### A table of volume per atom, bulk modulus and minimum direct gap for crystals that contain zinc

The following table gives 10 crystals that contain zinc together with their volume per atom, bulk modulus and minimum direct gap, as obtained from PBEsol calculations run in Quantum ESPRESSO.

```
crystal	structure	volume per atom (Å³)	bulk modulus (GPa)	minimum direct gap (eV)
Mg2ZnCdTe4	Pm	32.16	40.54	1.229
MgZnAl4Te8	F-43m	27.77	52.54	0.789
ZnHgS2	P-4m2	22.09	70.14	0.444
Zn2HgS3	I-4m2	21.08	72.62	0.857
MgZnCdO3	Imm2	13.15	122.37	0.715
CaZn3O4	P-43m	12.91	125.80	1.471
CaZn3O4	R-3m	10.54	165.09	1.712
TiZnN2	P3m1	10.43	215.39	1.381
ZnBe2CdO4	Pm	9.76	151.14	1.436
Li2ZnGeO4	C2/m	8.91	116.40	2.874
```

A larger volume per atom and a lower bulk modulus tend to go together in these crystals, even if not every crystal fits the pattern. Not every pair follows this pattern. Compare CaZn3O4 (R-3m) and Li2ZnGeO4: CaZn3O4 (R-3m) has the larger volume per atom, 10.54 Å³ to 8.91 Å³, and still its bulk modulus, 165.09 GPa, is higher than the 116.40 GPa of Li2ZnGeO4.